# Calculated substitution energy and density of states near the Fermi level for indium-doped crystals

Here are 6 indium-doped crystals. For each I give the substitution energy and density of states near the Fermi level as I calculated them at the PBEsol level with the unnamed code.

| crystal | crystal structure | defect | substitution energy (eV) | DOS within 0.4 eV of the Fermi level (states/eV per atom) |
|---|---|---|---|---|
| CoSi2 | fluorite | In-doped, cell of 48 atoms | 3.966 | 0.317 |
| Ge2Sn3 | Cm | In-doped, cell of 30 atoms | 0.067 | 0.448 |
| Al | I4/mmm | In-doped, cell of 36 atoms | 0.656 | 0.390 |
| Ta5Si3 | I4/mcm | In-doped, cell of 32 atoms | 2.045 | 0.344 |
| NbN | NiAs type | In-doped, cell of 36 atoms | 4.884 | 0.271 |
| ZrN | rock salt | In-doped, cell of 32 atoms | 5.272 | 0.300 |

The spread in density of states near the Fermi level is set by In-doped Ge2Sn3, at 0.448 states/eV per atom, and In-doped NbN, at 0.271 states/eV per atom. I see a general trend: a higher density of states near the Fermi level usually comes with a lower substitution energy. I'd point out In-doped ZrN and In-doped NbN as a counterexample. In-doped ZrN has a density of states near the Fermi level of 0.300 states/eV per atom and In-doped NbN one of 0.271 states/eV per atom, while their substitution energies are 5.272 eV and 4.884 eV, so the substitution energy of In-doped ZrN is higher. All defects here are neutral. I computed their energies with atoms exchanged with the pure elements.